**Films that contain copper: surface energy, work function and mean nearest-neighbour distance**

What follows are the calculated surface energy, work function and mean nearest-neighbour distance of 8 films that contain copper. The method was WC, and the program was SIESTA 5.4.2.

| crystal | crystal structure | film | surface energy (J/m²) | work function (eV) | mean nearest-neighbour distance (Å) |
|---|---|---|---|---|---|
| CuSn4(110) | Ccce | 11.1 Å | 0.646 | 4.07 | 2.684 |
| Al4CuPt(100) | I422 | 6.1 Å | 1.648 | 4.25 | 2.512 |
| CuAuSn2(10-10) | P-3m1 | 7.3 Å | 0.993 | 4.17 | 2.649 |
| CuO(101) | P4_2/mmc | 10.3 Å | 0.951 | 5.67 | 1.883 |
| NiCu2(001) | Immm | 11.2 Å | 2.398 | 4.48 | 2.453 |
| NiCu(110) | P4/mmm | 10.5 Å | 2.521 | 4.86 | 2.439 |
| Cu3Sn(100) | Pmmn | 6.4 Å | 1.371 | 4.55 | 2.600 |
| CuBi(11-20) | NiAs type | 11.1 Å | 0.857 | 4.25 | 2.665 |

The work function and the mean nearest-neighbour distance mostly pull in opposite directions. A larger work function usually comes with a smaller mean nearest-neighbour distance. The tendency does not hold for Cu3Sn(100) and Al4CuPt(100). Of the two, Cu3Sn(100) has the larger work function, at 4.55 eV compared with 4.25 eV. But its mean nearest-neighbour distance of 2.600 Å is larger than the 2.512 Å of Al4CuPt(100). The work function is largest for CuO(101) (5.67 eV) and smallest for CuSn4(110) (4.07 eV).